### Young's modulus, lattice parameter a and elastic constant C33 of crystals with the rutile structure

The 11 crystals with the rutile structure in the table below were treated with r2SCAN in the unnamed plane-wave code, and their calculated Young's modulus, lattice parameter a and elastic constant C33 are listed.

```
crystal  Young's modulus (GPa)  a (Å)  C33 (GPa)
RuO2                     282.1  4.479      581.4
SnO2                     254.4  4.760      437.8
SiO2                     546.6  4.185      766.3
NbO2                     274.2  4.943      361.8
WO2                      419.5  4.966      547.1
Ti2N                     307.8  4.935      465.0
HfO2                     281.2  4.838      488.3
TiO2                     306.6  4.597      516.9
IrO2                     288.8  4.487      668.4
VO2                      316.1  4.540      486.2
GeO2                     372.4  4.411      586.1
```

In general, the lattice parameter a tends to be smaller where the elastic constant C33 is higher. The comparison of WO2 with SnO2 runs counter to this trend. Although WO2 has the higher elastic constant C33 of the two (547.1 GPa against 437.8 GPa), its lattice parameter a is larger (4.966 Å against 4.760 Å). The lattice parameter a grows with each step down the group in the series SiO2 4.185 Å, GeO2 4.411 Å, SnO2 4.760 Å, in which all other elements are kept the same.